**Effective electron mass and mean nearest-neighbour distance of crystals of space group P2_1/m**

The effective electron mass and mean nearest-neighbour distance given here for 16 crystals of space group P2_1/m are calculated values (PBEsol, Quantum ESPRESSO). Mean atomic masses were computed from the formula of each crystal and are not results of the calculations.

```
crystal    electron mass (mₑ)  mean nearest-neighbour distance (Å)  mean atomic mass (u)
HfTiS4                   0.38                                 2.47                 59.10
HfSnO4                   0.41                                 2.04                 60.20
RbHO                     0.42                                 1.57                 34.16
NaHO                     0.46                                 1.43                 13.33
Na2H3CO4F                0.59                                 1.36                 13.09
MgSnO2                   0.64                                 2.04                 43.75
NaLi2F3                  0.73                                 2.02                 15.64
ZrHfO4                   0.85                                 2.07                 55.62
CaPbF4                   0.86                                 2.33                 53.88
Y2O3                     0.99                                 2.24                 45.16
BaCSIN                   1.12                                 2.07                 64.46
BaPbS2O6                 1.32                                 1.75                 50.46
TaVS5                    1.48                                 2.18                 56.03
LaCN2Cl                  1.95                                 1.84                 42.88
NaClO3                   2.49                                 1.69                 21.29
TaVO5                    3.04                                 1.80                 44.56
```

The largest effective electron mass in the table is found for TaVO5, with 3.04 mₑ. The smallest effective electron mass is that of HfTiS4, with 0.38 mₑ. Within this table, the effective electron mass cannot be inferred from the mean nearest-neighbour distance. The two show no clear trend.